**Table of formation energy, Poisson's ratio and lattice parameter a for crystals of space group R-3m that contain tellurium**

Calculations with LDA in SIESTA yield the formation energy, Poisson's ratio and lattice parameter a of the 6 crystals of space group R-3m that contain tellurium in the table. The column of mean atomic mass is derived from the formula rather than calculated.

| crystal | formation energy (eV/atom) | mean atomic mass (u) | Poisson's ratio | a (Å) |
|---|---|---|---|---|
| Bi2Te3 | -0.22 | 160.2 | 0.256 | 4.38 |
| Sb2Te3 | -0.13 | 125.3 | 0.249 | 4.29 |
| Sc2Te3 | -1.24 | 94.5 | 0.239 | 4.01 |
| LiYTe2 | -1.37 | 87.8 | 0.244 | 4.25 |
| Sc2Te2Se | -1.41 | 84.8 | 0.222 | 3.90 |
| Ga2TeS | -0.36 | 74.8 | 0.336 | 3.89 |

On the whole, the mean atomic mass rises with the lattice parameter a, though not in every case. An exception is LiYTe2: its lattice parameter a is larger than that of Sc2Te3 (4.25 Å against 4.01 Å), yet its mean atomic mass is lower (87.8 u against 94.5 u). At the extremes of lattice parameter a stand Bi2Te3 with 4.38 Å and Ga2TeS with 3.89 Å.